**Data set: density of states near the Fermi level, work function and mean nearest-neighbour distance of films that contain germanium**

We calculate the density of states near the Fermi level, work function and mean nearest-neighbour distance of 18 films that contain germanium with PBE, running GPAW, and collect the results in this table.

| crystal | crystal structure | film | DOS within 0.2 eV of the Fermi level (states/eV per atom) | work function (eV) | mean nearest-neighbour distance (Å) |
|---|---|---|---|---|---|
| HfTaNbGe6(001) | – | 14 Å, Hf at the surface | 0.517 | 3.8 | 2.69 |
| ZrGe(100) | Pnma | 14.2 Å | 0.523 | 2.8 | 2.69 |
| MnGeSn(100) | P4/nmm | 4.3 Å | 0.623 | 4.2 | 2.65 |
| ZrPtGe2(100) | Pmn2_1 | 8.2 Å | 0.532 | 4.1 | 2.62 |
| TaGe2(0001) | P6_222 | 11.3 Å | 0.707 | 4.4 | 2.62 |
| AlGeAsSe(110) | P4/mmm | 10.9 Å | 0.215 | 4.3 | 2.59 |
| WSiGe(110) | I4mm | 13.9 Å | 0.571 | 4.3 | 2.58 |
| W2SiGe3(010) | Amm2 | 7.0 Å | 0.637 | 4.4 | 2.57 |
| W2MoSi3Ge3(010) | Cm | 7.0 Å | 0.743 | 4.3 | 2.56 |
| MoGe2(010) | Pnma | 3.5 Å | 0.696 | 4.4 | 2.54 |
| PdGe(001) | Pnma | 6.3 Å | 0.517 | 4.4 | 2.51 |
| PtGe(001) | Pnma | 9.3 Å | 0.460 | 4.6 | 2.51 |
| LaMnFeGe2(100) | I-4m2 | 8.2 Å | 0.746 | 3.9 | 2.50 |
| NiPtGe2(010) | Pmc2_1 | 12.1 Å | 0.526 | 4.7 | 2.42 |
| Cu2GeSe3(010) | Imm2 | 5.9 Å | 0.256 | 4.9 | 2.37 |
| NiPtSiGe(010) | Pmc2_1 | 6.0 Å | 0.626 | 4.7 | 2.35 |
| NiRuSiGe(001) | P2_1/m | 6.5 Å | 0.454 | 4.6 | 2.34 |
| CoNiSiGe(010) | Pmc2_1 | 5.9 Å | 0.525 | 4.3 | 2.27 |

The data show a tendency for the work function to fall as the mean nearest-neighbour distance rises, so crystals with a larger mean nearest-neighbour distance mostly show a smaller work function. The tendency does not hold for TaGe2(0001) and LaMnFeGe2(100). Although TaGe2(0001) has a larger mean nearest-neighbour distance (2.62 Å, against 2.50 Å for LaMnFeGe2(100)), its work function of 4.4 eV is larger than the 3.9 eV of LaMnFeGe2(100).